Below you will find 10 sheets that contain indium, each with its mean nearest-neighbour distance and band gap. These numbers were calculated, not measured: the method is PBEsol, and the program is VASP 6.6.1.

```
crystal        mean nearest-neighbour distance (Å)  band gap (eV)
InSb                                         2.963            0.0
Ga2InSb3Te9                                  2.887            0.0
InBiTe2S                                     2.858            0.5
InSb3Se6                                     2.762            0.5
InSb3Se4S2                                   2.706            0.6
GaIn2Sb3Se9                                  2.699            0.7
In8Te4SeS3                                   2.685            0.9
In2Sb6TeSe6S5                                2.677            0.8
Ga2In2Te3Se                                  2.651            1.6
GaIn2Sb3S9                                   2.568            1.0
```

The largest mean nearest-neighbour distance belongs to InSb (2.963 Å), and the smallest to GaIn2Sb3S9 (2.568 Å). There is a tendency here: a larger band gap usually goes along with a smaller mean nearest-neighbour distance. The trend is not followed by In8Te4SeS3 and In2Sb6TeSe6S5. The band gap of In8Te4SeS3 is larger (0.9 eV, against 0.8 eV for In2Sb6TeSe6S5), while the mean nearest-neighbour distance of In8Te4SeS3, at 2.685 Å, is larger than the 2.677 Å of In2Sb6TeSe6S5.